The table below lists the outward shift of the neighbours, maximum shift of a host atom and defect formation energy of 10 point defects in crystals that contain selenium. All values were calculated with PET-MAD-S 1.6+D3(BJ) in UPET 0.3.1.

```json
[
  {"crystal": "W2SeS3", "crystal structure": "P3m1", "defect": "S vacancy (site 3 of 3), cell of 23 atoms", "mean outward shift of neighbours (Å)": 0.03, "max. shift of a host atom (Å)": 0.06, "defect formation energy (eV)": 3.861},
  {"crystal": "Ga2TeSe", "crystal structure": "P3m1", "defect": "Se vacancy (site 3 of 4), cell of 47 atoms", "mean outward shift of neighbours (Å)": -0.22, "max. shift of a host atom (Å)": 0.48, "defect formation energy (eV)": 3.614},
  {"crystal": "Ga4Se3S", "crystal structure": "P3m1", "defect": "Se vacancy (site 3 of 3), cell of 31 atoms", "mean outward shift of neighbours (Å)": -0.28, "max. shift of a host atom (Å)": 0.29, "defect formation energy (eV)": 3.279},
  {"crystal": "WMoSe2S2", "crystal structure": "P3m1", "defect": "Se vacancy (next to 3 W), cell of 23 atoms", "mean outward shift of neighbours (Å)": 0.02, "max. shift of a host atom (Å)": 0.03, "defect formation energy (eV)": 3.220},
  {"crystal": "Ga2SeS", "crystal structure": "P3m1", "defect": "Se vacancy (site 1 of 2), cell of 31 atoms", "mean outward shift of neighbours (Å)": -0.26, "max. shift of a host atom (Å)": 0.28, "defect formation energy (eV)": 3.173},
  {"crystal": "GaCuSeS", "crystal structure": "I2_12_12_1", "defect": "Se vacancy, cell of 31 atoms", "mean outward shift of neighbours (Å)": 0.00, "max. shift of a host atom (Å)": 0.58, "defect formation energy (eV)": 2.789},
  {"crystal": "In2SeS", "crystal structure": "R3m", "defect": "In vacancy (next to 1 In and 3 Se), cell of 27 atoms", "mean outward shift of neighbours (Å)": -0.80, "max. shift of a host atom (Å)": 1.26, "defect formation energy (eV)": 2.387},
  {"crystal": "Zr2SeS3", "crystal structure": "P3m1", "defect": "Se-on-S antisite (site 3 of 3), cell of 54 atoms", "mean outward shift of neighbours (Å)": 0.03, "max. shift of a host atom (Å)": 0.03, "defect formation energy (eV)": 0.501},
  {"crystal": "Ga5In3Te3Se5", "crystal structure": "P3m1", "defect": "In-on-Ga antisite (site 2 of 5), cell of 48 atoms", "mean outward shift of neighbours (Å)": 0.15, "max. shift of a host atom (Å)": 0.15, "defect formation energy (eV)": -0.100},
  {"crystal": "GaInTeSe", "crystal structure": "P3m1", "defect": "Se-on-Te antisite (next to 3 Ga), cell of 32 atoms", "mean outward shift of neighbours (Å)": -0.06, "max. shift of a host atom (Å)": 0.06, "defect formation energy (eV)": -0.398}
]
```

Knowing the defect formation energy of a crystal here does not tell you much about its outward shift of the neighbours. The highest defect formation energy belongs to the S vacancy in W2SeS3 (3.861 eV), and the lowest to the Se-on-Te antisite in GaInTeSe (-0.398 eV). On average, the defect formation energy is 0.630 eV for the 3 crystals that contain indium and 2.920 eV for the remaining ones. A quick note on the defects: they are neutral, and the energies refer to atoms exchanged with the pure elements.